Computed gap between filled and empty levels and maximum atomic spin moment for point defects in crystals that contain bromine

We calculated the gap between filled and empty levels and maximum atomic spin moment of 11 point defects in crystals that contain bromine with r2SCAN+D3(BJ), using VASP 6.6.1, and list them in the following table.

```json
[
  {"crystal": "BeBr2", "crystal structure": "Ibam", "defect": "25% Se", "gap between filled and empty levels (eV)": 1.058, "max. spin moment of an atom (μB)": 0.502},
  {"crystal": "InBrO", "crystal structure": "Pmmn", "defect": "12.5% S", "gap between filled and empty levels (eV)": 1.051, "max. spin moment of an atom (μB)": 0.545},
  {"crystal": "H6C6Br3N", "crystal structure": "P2_1/m", "defect": "S-doped, cell of 32 atoms", "gap between filled and empty levels (eV)": 0.975, "max. spin moment of an atom (μB)": 0.379},
  {"crystal": "BiSBr", "crystal structure": "Pnma", "defect": "Ge-doped, cell of 24 atoms", "gap between filled and empty levels (eV)": 0.873, "max. spin moment of an atom (μB)": 0.276},
  {"crystal": "SbBr3", "crystal structure": "R-3", "defect": "Sn-doped, cell of 32 atoms", "gap between filled and empty levels (eV)": 0.479, "max. spin moment of an atom (μB)": 0.288},
  {"crystal": "NbBr4", "crystal structure": "C2/m", "defect": "4.17% Te", "gap between filled and empty levels (eV)": 0.457, "max. spin moment of an atom (μB)": 0.802},
  {"crystal": "BiBr3", "crystal structure": "C2/m", "defect": "Pb-doped, cell of 32 atoms", "gap between filled and empty levels (eV)": 0.216, "max. spin moment of an atom (μB)": 0.170},
  {"crystal": "BrF3", "crystal structure": "Cmc2_1", "defect": "12.5% Te", "gap between filled and empty levels (eV)": 0.166, "max. spin moment of an atom (μB)": 0.486},
  {"crystal": "Bi2BrClO2", "crystal structure": "P4mm", "defect": "Pb-doped, cell of 24 atoms", "gap between filled and empty levels (eV)": 0.128, "max. spin moment of an atom (μB)": 0.211},
  {"crystal": "Te6Br2O11", "crystal structure": "Cmcm", "defect": "Al-doped, cell of 38 atoms", "gap between filled and empty levels (eV)": 0.066, "max. spin moment of an atom (μB)": 0.109},
  {"crystal": "NaBiAsBr", "crystal structure": "R3m", "defect": "Br vacancy, cell of 27 atoms", "gap between filled and empty levels (eV)": 0.000, "max. spin moment of an atom (μB)": 0.076}
]
```

Across the table, a larger maximum atomic spin moment and a larger gap between filled and empty levels generally occur together. NbBr4 with 4.17% Te runs against this trend: its maximum atomic spin moment is larger than that of S-doped H6C6Br3N (0.802 μB against 0.379 μB), yet its gap between filled and empty levels is smaller (0.457 eV against 0.975 eV).